A table of crystals of three elements: mean nearest-neighbour distance and maximum atomic spin moment

Using PBE+U in SIESTA, we calculated the mean nearest-neighbour distance and maximum atomic spin moment of 16 crystals of three elements, and the results are collected in the table below. The figure for mean atomic mass is no product of the calculations: the formula fixes it.

| crystal | structure | mean nearest-neighbour distance (Å) | max. spin moment of an atom (μB) | mean atomic mass (u) |
|---|---|---|---|---|
| Mn2P2O7 | C2/m | 1.6672 | 4.71 | 25.80 |
| MnCO3 | R-3c | 1.4896 | 4.71 | 22.99 |
| MnSO4 | Cmcm | 1.6144 | 4.70 | 25.17 |
| V2Mn2O7 | C2/m | 1.8119 | 4.63 | 29.43 |
| LiMnF4 | I4_1/amd | 1.8914 | 3.80 | 22.98 |
| Rb3MnF6 | I4/mmm | 2.2078 | 3.77 | 42.53 |
| FeSO4 | Cmcm | 1.6028 | 3.71 | 25.32 |
| MnCoO3 | R-3 | 1.9494 | 3.51 | 32.37 |
| LiCoF4 | I4_1/amd | 1.8585 | 3.19 | 23.64 |
| LiCrF4 | I4_1/amd | 1.9084 | 2.90 | 22.49 |
| TaVO4 | P-4m2 | 2.0113 | 1.94 | 49.31 |
| TiNiF6 | Fm-3m | 1.9158 | 1.82 | 27.57 |
| NiCO3 | R-3c | 1.4636 | 1.77 | 23.74 |
| CdNiO2 | R-3m | 2.2112 | 1.73 | 50.78 |
| NaNiO2 | C2/m | 2.0383 | 1.06 | 28.42 |
| Rb3RuF6 | I4/mmm | 2.2294 | 0.83 | 47.15 |

A larger mean nearest-neighbour distance tends to go with a higher mean atomic mass in this table. The comparison of LiCrF4 with FeSO4 goes against the trend. With 1.9084 Å to 1.6028 Å, LiCrF4 has the larger mean nearest-neighbour distance, but with 22.49 u to 25.32 u, its mean atomic mass is the lower of the two. Another pair that goes against the trend is LiMnF4 and MnSO4. Although LiMnF4 has a larger mean nearest-neighbour distance (1.8914 Å, against 1.6144 Å for MnSO4), its mean atomic mass is lower: 22.98 u as opposed to 25.17 u. A similar mean nearest-neighbour distance need not mean a similar mean atomic mass. TaVO4 and NaNiO2 are all but level on mean nearest-neighbour distance, at 2.0113 Å and 2.0383 Å, but their mean atomic mass comes to 49.31 u and 28.42 u respectively.